## Volume per atom and density of states near the Fermi level of crystals of space group P3m1

We calculate the volume per atom and density of states near the Fermi level of 7 crystals of space group P3m1. We use PBE and run the calculations in GPAW. The table below shows the results.

| crystal | volume per atom (Å³) | DOS within 0.2 eV of the Fermi level (states/eV per atom) |
|---|---|---|
| CrRuN2 | 10.98 | 0.4 |
| CuPd2Sn | 17.03 | 0.5 |
| Li3Ag5 | 17.47 | 0.3 |
| CoPd3Te2Se2 | 19.39 | 0.7 |
| ZrNbSnS6 | 21.39 | 0.3 |
| Si5GeSn2 | 24.46 | 0.1 |
| GaIn2SbAs2 | 29.61 | 0.1 |

Crystals with a larger volume per atom mostly have a lower density of states near the Fermi level. An exception is CoPd3Te2Se2 against CrRuN2: CoPd3Te2Se2 has the larger volume per atom of the two (19.39 Å³ against 10.98 Å³), yet its density of states near the Fermi level of 0.7 states/eV per atom is higher than that of CrRuN2 (0.4 states/eV per atom).